For 21 point defects in crystals that contain lanthanum, the change in volume per atom and distance to the site's neighbours were calculated with CHGNet 0.3.0, using the chgnet package, and the results are collected in the following table.

| crystal | crystal structure | defect | change in volume (%) | mean distance to neighbours (Å) |
|---|---|---|---|---|
| La2BiO2 | I4/mmm | Mo-doped, cell of 25 atoms | -3.33 | 3.84 |
| LaZn | CsCl type | Gd-doped, cell of 32 atoms | -0.61 | 3.16 |
| LaRh2B2C | I4/mmm | Ba-doped, cell of 30 atoms | 1.02 | 2.89 |
| LaAl3Pd2 | P6/mmm | 16.7% In | 3.65 | 2.87 |
| KLaTi2O6 | P4/mmm | Na-doped, cell of 40 atoms | -0.58 | 2.84 |
| La2O3 | P-3m1 | 5.56% P | 4.69 | 2.80 |
| LaRhGe3 | I4mm | 16.7% Sb | 5.71 | 2.58 |
| LaFe4Sb12 | Im-3 | 25% Co | -0.33 | 2.56 |
| La2Ti2O7 | Cmc2_1 | 7.14% As | 13.34 | 2.55 |
| LaPd2Ge2 | Fmmm | 10% Al, +1.6% biaxial strain in the (110) plane | 0.06 | 2.51 |
| La5LuO9 | Cm | 5.56% N | 0.67 | 2.44 |
| LaFe4P12 | Im-3 | 12.5% Ru | 1.48 | 2.37 |
| LaYO3 | P3m1 | 25% Ca | 0.97 | 2.34 |
| LaTaN2O | Fmmm | 6.25% C | 0.39 | 2.10 |
| LaYAl2O6 | R32 | Hf-doped, cell of 40 atoms | -0.14 | 2.08 |
| LaFe2BiO6 | R3 | Ni-doped, cell of 30 atoms | -0.84 | 2.07 |
| LiLa2FeO6 | R-3 | Mn-doped, cell of 40 atoms | 0.13 | 1.92 |
| LaVO4 | P2_1/c | W-doped, cell of 24 atoms | 1.50 | 1.86 |
| LaB2ClO4 | P-1 | Co-doped, cell of 32 atoms | 3.89 | 1.83 |
| LaSc3B4O12 | R32 | 25% Ge | 5.09 | 1.78 |
| LaNbSi2O8 | I-4m2 | Ge-doped, cell of 48 atoms | 0.97 | 1.75 |

The change in volume per atom is largest for La2Ti2O7 with 7.14% As, at 13.34 %, and smallest for Mo-doped La2BiO2, at -3.33 %. Comparing the distance to the site's neighbours with the change in volume per atom across the table reveals no consistent pattern. For LaRhGe3 with 16.7% Sb and La2Ti2O7 with 7.14% As the distance to the site's neighbours is practically the same (2.58 Å and 2.55 Å), whereas the change in volume per atom is not (5.71 % and 13.34 %).